## Surface energy and mean nearest-neighbour distance of films with (10-10) faces

I calculated the surface energy and mean nearest-neighbour distance of 6 films with (10-10) faces with LDA, using VASP, and the table lists the results.

| crystal | crystal structure | film | surface energy (J/m²) | mean nearest-neighbour distance (Å) |
|---|---|---|---|---|
| Mg2Sn(10-10) | P-62m | 19.4 Å | 0.64 | 3.047 |
| LiAuSn2(10-10) | P-3m1 | 11.2 Å | 0.79 | 2.642 |
| MoN(10-10) | NiAs type | 7.5 Å | 1.87 | 2.097 |
| Co2NiSi6(10-10) | P-3m1 | 6.5 Å | 2.23 | 2.255 |
| TiO(10-10) | P-62m | 7.1 Å | 2.37 | 1.990 |
| Zr2HfN3(10-10) | P-3m1 | 8.3 Å | 3.10 | 2.128 |

A larger mean nearest-neighbour distance mostly goes with a lower surface energy in this table. Co2NiSi6(10-10) has a larger mean nearest-neighbour distance than MoN(10-10) (2.255 Å against 2.097 Å), yet its surface energy is higher: 2.23 J/m² against 1.87 J/m².